Values of volume per atom and density calculated for crystals of space group Pnma that contain sulfur

Calculations with PBEsol, carried out in VASP, provided the volume per atom and density of the 6 crystals of space group Pnma that contain sulfur given in the table. The mean atomic mass depends only on the chemical formula and is therefore not a result of the calculations.

```
crystal,mean atomic mass (u),volume per atom (Å³),density (g/cm³)
Bi2S3,102.83,24.3,7.0
SnS,75.38,23.4,5.3
Sb2S3,67.94,23.6,4.8
Sn2S3,66.72,23.3,4.7
GeS,52.34,19.6,4.4
BaZrS3,64.95,24.4,4.4
```

The mean atomic masses and densities in the table are broadly correlated: crystals with a higher mean atomic mass mostly show a higher density. The density in g/cm³ is calculated as 1.6605 times the ratio of the mean atomic mass, in u, to the volume per atom, in Å³.